In this exercise we look at 15 films with (100) faces. Their density of states near the Fermi level and work function were calculated with PBEsol, using CP2K, and are listed in the table. Before these calculations, the structures had been relaxed with another method, r2SCAN.

| crystal | crystal structure | film | DOS within 0.2 eV of the Fermi level (states/eV per atom) | work function (eV) |
|---|---|---|---|---|
| La2InNi2(100) | P4/mbm | 7.5 Å | 0.727 | 2.62 |
| La2Sb(100) | I4/mmm | 9.1 Å | 1.261 | 2.83 |
| LaMg2Zn2(100) | I4/mmm | 6.5 Å | 0.854 | 3.28 |
| NaAlGe(100) | P4/nmm | 6.2 Å | 0.306 | 3.83 |
| Ti3Al2Ga(100) | C2/m | 8.4 Å | 1.220 | 3.86 |
| Cd(100) | I4/mmm | 13.4 Å | 0.332 | 3.90 |
| SrAuSi3(100) | I4mm | 6.6 Å | 0.481 | 4.10 |
| LaRhGe3(100) | I4mm | 4.4 Å | 0.698 | 4.18 |
| Ta3WN4(100) | Imm2 | 4.4 Å | 0.815 | 4.32 |
| TaWMoSi6(100) | Fmm2 | 9.1 Å | 0.567 | 4.52 |
| HfCoNiSi2(100) | P4/nmm | 3.7 Å | 0.738 | 4.77 |
| RuB2(100) | Pmmn | 7.1 Å | 0.306 | 5.01 |
| MgPd2Pt5(100) | I4/mmm | 7.8 Å | 1.197 | 5.26 |
| TaNbSe8(100) | P422 | 11.8 Å | 0.443 | 5.27 |
| TiRuO4(100) | P-42_1m | 7.0 Å | 0.767 | 6.29 |

Comparing the work function with the density of states near the Fermi level does not reveal any clear pattern here. NaAlGe(100) and Ti3Al2Ga(100) have nearly the same work function (3.83 eV and 3.86 eV), but clearly different values of density of states near the Fermi level: 0.306 states/eV per atom and 1.220 states/eV per atom. A mean work function of 3.23 eV is found for the 4 crystals that contain lanthanum, and one of 4.65 eV for the others.